### Effective electron mass and minimum direct gap for a set of crystals that contain zirconium

Here 9 crystals that contain zirconium are compared by their effective electron mass and minimum direct gap, each value calculated with PBEsol as implemented in CP2K. These values were computed on structures relaxed beforehand with r2SCAN.

| crystal | structure | electron mass (mₑ) | minimum direct gap (eV) |
|---|---|---|---|
| ZrHfGe2O8 | I-4 | 0.85 | 4.160 |
| Sr2ZrHfO6 | P4/mmm | 0.48 | 3.720 |
| BaSrZrHfO6 | P4/mmm | 0.50 | 3.580 |
| BaSrZr2O6 | Fm-3m | 0.46 | 3.128 |
| BaZrAl2O6 | I-42m | 1.82 | 2.975 |
| ZrAl2PbO6 | R32 | 1.27 | 2.658 |
| BaZrTi2O7 | Imma | 0.77 | 2.378 |
| ZrSi2O6 | Immm | 0.52 | 2.067 |
| ZrPbBi2O6 | Pmm2 | 0.60 | 1.078 |

At the top of the range stands BaZrAl2O6, with an effective electron mass of 1.82 mₑ. At the bottom stands BaSrZr2O6, with 0.46 mₑ. No clear connection between minimum direct gap and effective electron mass can be read from these values. Averaged over the 3 crystals that contain strontium, the effective electron mass comes to 0.48 mₑ, compared with 0.97 mₑ for the rest. Whether every one of these crystals can actually be made is not shown by such calculations. Some exist only on paper.